## Crystals that contain iron: calculated density of states near the Fermi level and net spin moment per atom

The table below lists the density of states near the Fermi level and net spin moment per atom of 6 crystals that contain iron, as calculated with LDA in GPAW 26.7.0. A prior relaxation with PBE+D3(BJ) provided the crystal structures on which these calculations are based.

```
crystal,structure,DOS within 0.2 eV of the Fermi level (states/eV per atom),net moment per atom (μB)
Fe2AsCl,P4mm,0.516,1.153
FeTe,P4/nmm,0.858,0.971
NbFeTe3,P2_1/m,0.509,0.339
TaFeS4,P-6m2,0.690,0.206
NbFeS4,P-6m2,0.716,0.203
TaFeP2I2,P-6m2,0.642,0.190
```

In this table, density of states near the Fermi level and net spin moment per atom show no clear relation to each other. Among all entries, Fe2AsCl shows the largest net spin moment per atom and TaFeP2I2 the smallest net spin moment per atom, with values of 1.153 μB and 0.190 μB respectively.